Table of band gap and effective electron mass for crystals that contain chlorine

This table gives band gap and effective electron mass for 7 crystals that contain chlorine. The values are not measured. They were calculated with GLLB-SC, using GPAW. All structures had first been relaxed with PBE+D3(BJ). The properties were then calculated with another method. The mean atomic mass in the table is not a result of the calculations. It follows directly from the chemical formula.

| crystal | band gap (eV) | mean atomic mass (u) | electron mass (mₑ) |
|---|---|---|---|
| TaSbCl8 (Cmmm) | 2.1 | 58.6 | 0.670 |
| AlAuCl4 (C2/m) | 2.9 | 61.0 | 0.633 |
| ScTaCl8 (P2) | 3.8 | 51.0 | 3.252 |
| SnCl4 (P2/c) | 4.4 | 52.1 | 0.933 |
| Cd2HgCl6 (C2/m) | 4.5 | 70.9 | 0.600 |
| ZnCdCl4 (C2/m) | 6.1 | 53.3 | 0.432 |
| MgZnCl4 (P2/m) | 6.9 | 38.6 | 0.573 |

The table shows a tendency for the band gap to decrease as the effective electron mass increases. Some crystals do not fit this tendency. The tendency does not hold for ScTaCl8 and TaSbCl8. For ScTaCl8, the effective electron mass is 3.252 mₑ and the band gap is 3.8 eV. For TaSbCl8, they are 0.670 mₑ and 2.1 eV. So ScTaCl8 has the larger effective electron mass but the larger band gap. Of all crystals in the table, ScTaCl8 has the largest effective electron mass and ZnCdCl4 the smallest.